The table below contains 15 oxygen vacancies, together with their outward shift of the neighbours, maximum shift of a host atom, maximum gap near the Fermi level and defect formation energy as calculated in VASP with PBEsol.

```
crystal    crystal structure                                                                                      defect  mean outward shift of neighbours (Å)  max. shift of a host atom (Å)  max. gap near the Fermi level (eV)  defect formation energy (eV)
MgNiO2                  R-3m                                                                 O vacancy, cell of 27 atoms                                 -0.03                           0.15                                0.45                         4.016
MgZnO2              I4_1/amd                                                                 O vacancy, cell of 31 atoms                                 -0.06                           0.43                                1.33                         5.145
Li2MnSiO4              I-42m                                                   O vacancy (site 2 of 2), cell of 31 atoms                                 -0.14                           0.17                                1.40                         5.668
Mg3ZnO4                 Pmm2         O vacancy (site 1 of 4), +0.75% biaxial strain in the (010) plane, cell of 31 atoms                                 -0.02                           0.12                                1.73                         5.353
K2TaNbO6              P4/mmm                                                  O vacancy (next to 2 Nb), cell of 29 atoms                                  0.18                           0.18                                1.79                         5.346
Mg3Zn2O5                C2/m                                         O vacancy (next to 2 Mg and 4 Zn), cell of 29 atoms                                 -0.07                           0.14                                1.98                         4.949
MgZn3O4                 Pmm2  O vacancy (next to 1 Mg and 3 Zn), −1% biaxial strain in the (001) plane, cell of 31 atoms                                 -0.16                           0.25                                2.02                         4.234
SrTiO3                I4/mcm                                                   O vacancy (4-fold site), cell of 39 atoms                                  0.09                           0.23                                2.10                         5.345
LaNbO4                I4_1/a                                                                 O vacancy, cell of 23 atoms                                 -0.07                           0.18                                2.79                         6.101
SnSiO4                  P2_1                                                   O vacancy (site 2 of 4), cell of 23 atoms                                 -0.16                           0.58                                2.83                         3.507
Si3SnO8                 Immm                                                   O vacancy (site 2 of 3), cell of 35 atoms                                 -0.18                           0.82                                2.98                         3.857
Li3TaO4                I-43m                                         O vacancy (next to 5 Li and 1 Ta), cell of 31 atoms                                  0.06                           0.14                                3.15                         6.780
NaLiAl2O4               C2/m                                                   O vacancy (6-fold site), cell of 31 atoms                                  0.01                           0.11                                3.31                         6.861
SiO2                I4_1/amd                                                                 O vacancy, cell of 29 atoms                                 -0.06                           0.09                                3.44                         2.408
SiCO4                   P2_1                                                   O vacancy (site 2 of 4), cell of 23 atoms                                 -0.29                           0.57                                5.40                         4.492
```

The maximum gap near the Fermi level ranges from 0.45 eV for the O vacancy in MgNiO2 to 5.40 eV for the O vacancy in SiCO4. No clear connection between the maximum gap near the Fermi level and the outward shift of the neighbours can be seen among these crystals. Only neutral defects are treated here, and the energies assume that atoms are exchanged with the pure elements.